### Electron affinity, surface energy and band gap of films that contain mercury

The data set contains 11 films that contain mercury. For each, the electron affinity, surface energy and band gap were calculated with HSE06, using the unnamed code.

| crystal | crystal structure | film | electron affinity (eV) | surface energy (J/m²) | band gap (eV) |
|---|---|---|---|---|---|
| InHgPSe(11-20) | R3m | 12.6 Å | 4.407 | 0.4 | 1.36 |
| ZnHgSe2(100) | Pna2_1 | 7.2 Å | 4.176 | 0.2 | 1.90 |
| Mg2Zn2HgSe5(100) | I-4m2 | 8.3 Å | 3.842 | 0.3 | 2.23 |
| CdHg2Se2S(100) | Cmc2_1 | 12.8 Å | 4.631 | 0.1 | 1.53 |
| HgZnTe2(110) | I-42d | 11.1 Å | 3.807 | 0.2 | 1.69 |
| Mg2CdHgTe4(11-20) | P3m1 | 4.6 Å | 3.057 | 0.2 | 3.00 |
| MgZn2Hg2Te5(100) | I-4m2 | 8.9 Å | 3.798 | 0.2 | 1.73 |
| CdHgS2(100) | Pna2_1 | 3.6 Å | 3.778 | 0.2 | 2.29 |
| Zn3Hg2Se5(100) | Imm2 | 4.1 Å | 3.530 | 0.2 | 2.64 |
| Cd3Hg2SeS4(100) | I-4m2 | 4.2 Å | 3.729 | 0.2 | 2.29 |
| ZnCd2Hg2S5(010) | Cm | 6.1 Å | 3.974 | 0.4 | 2.35 |

In general, a larger electron affinity is accompanied by a smaller band gap, with some exceptions. ZnCd2Hg2S5(010) and MgZn2Hg2Te5(100) run against the tendency: with an electron affinity of 3.974 eV against 3.798 eV, ZnCd2Hg2S5(010) has the larger electron affinity, whereas its band gap, 2.35 eV against 1.73 eV, is larger. Another exception is found for ZnHgSe2(100) and HgZnTe2(110). Of the two, ZnHgSe2(100) has the larger electron affinity, at 4.176 eV against 3.807 eV, while its band gap (1.90 eV) is larger than that of HgZnTe2(110) (1.69 eV).